Below you will find 14 crystals that contain silicon. Their density, formation energy, volume per atom and maximum zone-centre phonon frequency without LO shift were computed with MACE-MPA-0 in MACE.

```
crystal           structure  density (g/cm³)  formation energy (eV/atom)  volume per atom (Å³)  max. phonon at Γ, no LO shift (cm⁻¹)
Cd4SiGeSn2O12           R-3              7.2                       -1.64                  11.3                                716.55
NbSi2BiO8             I-4m2              5.6                       -2.44                  12.0                                983.70
RuSi                  P2_13              8.1                       -0.65                  13.2                                418.27
MoSi2                I4/mmm              6.2                       -0.51                  13.6                                386.77
VNiSi          half-Heusler              5.6                       -0.33                  13.7                                309.40
Re2Si              P6_3/mmc             15.9                        0.13                  13.9                                298.00
Ta3Si4Ge2              Fmm2              9.7                       -0.32                  15.2                                308.24
Nb3PtSi4                 Pm              8.0                       -0.44                  15.2                                376.99
Zr2HfTiSi8             Amm2              5.5                       -0.61                  16.0                                417.84
LaIrSi3                I4mm              7.5                       -0.87                  18.3                                366.99
SrHfRu2Si2             P4mm              7.2                       -0.55                  20.2                                322.19
Si3Ge                  P3m1              3.1                        0.01                  21.2                                399.41
SnSiO4                 Ima2              2.4                       -2.16                  24.0                               1046.57
Mg3Si2GeSb6            P31m              4.0                        0.03                  32.2                                327.88
```

On the whole, a higher formation energy goes with a lower maximum zone-centre phonon frequency without LO shift in this table. Expect some exceptions. Not every pair follows this. For Si3Ge the formation energy is 0.01 eV/atom and the maximum zone-centre phonon frequency without LO shift is 399.41 cm⁻¹. For SrHfRu2Si2 they are -0.55 eV/atom and 322.19 cm⁻¹. So the higher formation energy here comes with the higher maximum zone-centre phonon frequency without LO shift. The maximum zone-centre phonon frequency without LO shift ranges from 298.00 cm⁻¹ for Re2Si up to 1046.57 cm⁻¹ for SnSiO4. The 3 crystals that contain oxygen have a mean maximum zone-centre phonon frequency without LO shift of 915.61 cm⁻¹. For the others the mean is 357.45 cm⁻¹.